GPAW calculations with revPBE provided the minimum direct gap, electron affinity and ionisation energy of the 7 films with (11-20) faces in the table. Before these calculations, the structures had been relaxed with r2SCAN.

```
crystal,crystal structure,film,minimum direct gap (eV),electron affinity (eV),ionisation energy (eV)
MgCdSeS(11-20),P3m1,12.5 Å,2.01,3.8,5.793
CaCN2(11-20),R-3m,3.7 Å,3.62,1.6,5.207
GaAlAs2(11-20),R3m,8.0 Å,1.59,3.9,5.100
MgCdS2(11-20),R-3m,15.2 Å,0.99,4.0,5.023
KYS2(11-20),R-3m,8.1 Å,2.58,2.0,4.585
GeSnTeSe(11-20),R3m,8.4 Å,1.05,3.7,4.564
CaGaGeH(11-20),P3m1,4.2 Å,1.17,3.3,3.940
```

The minimum direct gap is largest for CaCN2(11-20), at 3.62 eV, and smallest for MgCdS2(11-20), at 0.99 eV. The table shows a tendency for the electron affinity and the minimum direct gap to vary in opposite directions. Contrary to this tendency, the minimum direct gap of MgCdSeS(11-20) (2.01 eV) is larger than that of CaGaGeH(11-20) (1.17 eV), even though the electron affinity of MgCdSeS(11-20) (3.8 eV) is larger than that of CaGaGeH(11-20) (3.3 eV).